# Bulk modulus, maximum zone-centre phonon frequency without LO shift and Young's modulus of crystals that contain germanium

Below are the bulk modulus, maximum zone-centre phonon frequency without LO shift and Young's modulus of 9 crystals that contain germanium. Each value comes from an r2SCAN calculation carried out in GPAW.

| crystal | structure | bulk modulus (GPa) | max. phonon at Γ, no LO shift (cm⁻¹) | Young's modulus (GPa) |
|---|---|---|---|---|
| Si5Ge | P3m1 | 92.7 | 506.6 | 161.1 |
| SiGe | Pmm2 | 84.8 | 478.7 | 150.1 |
| Ge7C | P-43m | 86.0 | 507.4 | 146.4 |
| Si3Ge5 | P-43m | 81.4 | 410.7 | 145.8 |
| Si2GeSn | P-4m2 | 72.3 | 384.1 | 122.8 |
| BaGaGeH | P3m1 | 49.1 | 1188.5 | 92.2 |
| GeSn | zinc blende | 55.4 | 237.1 | 90.2 |
| NaAlGe | half-Heusler | 50.8 | 276.4 | 89.0 |
| CsGeCl3 | cubic perovskite | 31.6 | 119.5 | 44.8 |

On the whole, the Young's modulus is higher where the maximum zone-centre phonon frequency without LO shift is higher, although the rule is not strict. BaGaGeH and SiGe provide a counterexample. The maximum zone-centre phonon frequency without LO shift of BaGaGeH is higher (1188.5 cm⁻¹ against 478.7 cm⁻¹), but the Young's modulus of BaGaGeH is lower (92.2 GPa against 150.1 GPa). Of the crystals in the table, BaGaGeH has the highest maximum zone-centre phonon frequency without LO shift, at 1188.5 cm⁻¹, while CsGeCl3 has the lowest, at 119.5 cm⁻¹.